Listed below are 11 point defects in crystals that contain strontium with their distance to the site's neighbours and change in volume per atom, all calculated with PET-OMAD-S in UPET 0.3.1.

```
crystal     crystal structure                      defect  mean distance to neighbours (Å)  change in volume (%)
SrAg2Si2               I4/mmm  Ba-doped, cell of 25 atoms                           3.3688                 1.502
Sr2TiPbO6                P4mm  Ta-doped, cell of 40 atoms                           1.8356                 0.005
SrMg2                P6_3/mmc  Ca-doped, cell of 36 atoms                           3.7394                −0.703
SrAl2Si2                P-3m1  Sn-doped, cell of 30 atoms                           2.6361                 1.276
SrIn2                P6_3/mmc   K-doped, cell of 24 atoms                           3.5890                 0.610
SrTiO3                   Amm2                      25% Nb                           1.9736                 2.579
SrCd2As2                P-3m1  Cu-doped, cell of 30 atoms                           2.6347                −1.530
SrPd2As2               P4/mmm  Pt-doped, cell of 30 atoms                           2.5583                 0.063
Sr3Ti2NbO9             P4/mmm  La-doped, cell of 30 atoms                           2.7839                 0.454
SrCaCu2Sb2              P-3m1  Pt-doped, cell of 24 atoms                           2.6280                 0.660
SrCaH4                 Pmn2_1                     6.25% O                           2.3585                −1.856
```

Here, change in volume per atom and distance to the site's neighbours show no consistent connection.